**Crystals with the Heusler structure: electron–phonon coupling constant, lattice parameter a, shear modulus and transverse speed of sound**

The table lists the electron–phonon coupling constant, lattice parameter a, shear modulus and transverse speed of sound of 11 crystals with the Heusler structure. All values were calculated with PBEsol in the unnamed plane-wave code.

```
crystal,electron–phonon coupling λ,a (Å),shear modulus (GPa),transverse speed of sound (km/s)
Al2RhRu,0.113,5.9396,127.4,3.948
TaWMo2,0.262,6.3328,124.0,2.920
Al2CoRu,0.169,5.8120,118.6,4.047
Ta2IrW,0.690,6.3686,115.8,2.470
Ru2SiGe,0.163,5.9099,100.0,3.204
AlGaCo2,0.086,5.6598,96.8,3.509
Al2NiCu,0.247,5.8049,66.6,3.336
ZrAlCu2,0.385,6.1718,52.1,2.741
Li2TiAl,0.411,6.1401,49.1,4.392
Al2NiAg,0.312,6.0342,42.5,2.524
MgScCu2,0.374,6.3066,41.0,2.809
```

Of all crystals listed, Ta2IrW has the largest electron–phonon coupling constant (0.690). AlGaCo2 has the smallest electron–phonon coupling constant (0.086). There is a tendency for electron–phonon coupling constant and lattice parameter a to move in the same direction. Crystals with a larger electron–phonon coupling constant mostly show a larger lattice parameter a. An example against the trend is Al2NiCu. Its electron–phonon coupling constant of 0.247 exceeds the 0.113 of Al2RhRu. Its lattice parameter a of 5.8049 Å is nonetheless smaller than that of Al2RhRu, which is 5.9396 Å. Li2TiAl and TaWMo2 likewise depart from the tendency. Of the two, Li2TiAl has the larger electron–phonon coupling constant (0.411 against 0.262). Its lattice parameter a (6.1401 Å) is still smaller than that of TaWMo2 (6.3328 Å). Averaged over the 3 crystals that contain ruthenium, the electron–phonon coupling constant is 0.148. Averaged over the rest, it is 0.346.